## Data set of crystals of space group I4_1/amd that contain oxygen: elastic constant C33, elastic constant C13, elastic constant C11 and density

For 16 crystals of space group I4_1/amd that contain oxygen we calculated the elastic constant C33, elastic constant C13, elastic constant C11 and density with MACE-MPA-0, using MACE 0.3.16, and collected the results in the table below.

| crystal | C33 (GPa) | C13 (GPa) | C11 (GPa) | density (g/cm³) |
|---|---|---|---|---|
| MnZnO2 | 239.4 | 147.52 | 213 | 5.77 |
| HfSiO4 | 493.4 | 141.93 | 391 | 6.81 |
| HfGeO4 | 429.7 | 137.80 | 338 | 7.35 |
| ScAsO4 | 328.4 | 107.32 | 221 | 4.20 |
| ScSbO4 | 304.8 | 106.91 | 232 | 4.76 |
| ScNO4 | 410.5 | 97.02 | 94 | 3.41 |
| SnO2 | 155.6 | 88.74 | 234 | 5.91 |
| LuTaO4 | 249.7 | 88.59 | 238 | 8.09 |
| YSbO4 | 253.0 | 82.26 | 190 | 5.01 |
| LuNbO4 | 223.3 | 81.06 | 230 | 6.38 |
| MgWO4 | 95.8 | 70.13 | 54 | 5.63 |
| NaLaO2 | 91.8 | 61.20 | 157 | 4.85 |
| MgMoO4 | 120.1 | 60.79 | 119 | 3.90 |
| NaLuO2 | 110.6 | 57.64 | 223 | 7.34 |
| ZnAu2O4 | 54.2 | 36.73 | 177 | 8.43 |
| NaReO4 | 44.6 | 28.91 | 39 | 4.31 |

The elastic constant C33 ranges from 44.6 GPa for NaReO4 to 493.4 GPa for HfSiO4. As a rule, the elastic constant C33 is higher where the elastic constant C13 is higher. This is a tendency, not a strict law. MnZnO2 and ScNO4 go against this tendency. MnZnO2 has the higher elastic constant C13 of the two (147.52 GPa against 97.02 GPa), yet its elastic constant C33 (239.4 GPa) is lower than that of ScNO4 (410.5 GPa).